## Crystals that contain rubidium: calculated band gaps

The band gaps reported here for 10 crystals that contain rubidium are calculated values. I obtained them with revTPSS, as implemented in VASP, and list them in the table. For the geometries, I used structures relaxed beforehand with a different method, PBEsol. The mean atomic mass column requires no calculation, as it is determined by the formula of each crystal.

| crystal | structure | mean atomic mass (u) | band gap (eV) |
|---|---|---|---|
| RbYF4 | R-3m | 41.7 | 7.563 |
| RbY2AgF8 | P2/m | 43.6 | 3.127 |
| Rb2AgPO4 | P2_1/m | 46.7 | 2.320 |
| CsRbH2 | R-3m | 55.1 | 2.922 |
| Rb2AgSbO4 | P2_1/m | 58.1 | 1.198 |
| CsRbRe2N4F4 | C2 | 60.2 | 1.193 |
| RbYCdN2 | P-4m2 | 63.0 | 0.199 |
| RbYCdN2 | Ima2 | 63.0 | 0.363 |
| Rb2PtCl4 | P4/mmm | 72.5 | 2.204 |
| RbGeI2Br | Cm | 98.4 | 0.819 |

At 7.563 eV, the band gap of RbYF4 is the largest in the table. The smallest band gap, 0.199 eV, belongs to RbYCdN2 (P-4m2). On the whole, the band gap falls as the mean atomic mass rises: where the mean atomic mass is higher, the band gap is mostly smaller.

The trend breaks down for Rb2PtCl4 relative to CsRbRe2N4F4. Its mean atomic mass is higher, at 72.5 u against 60.2 u, but its band gap is larger, at 2.204 eV against 1.193 eV. I find a mean band gap of 3.961 eV for the 3 crystals that contain fluorine, and of 1.432 eV for the rest.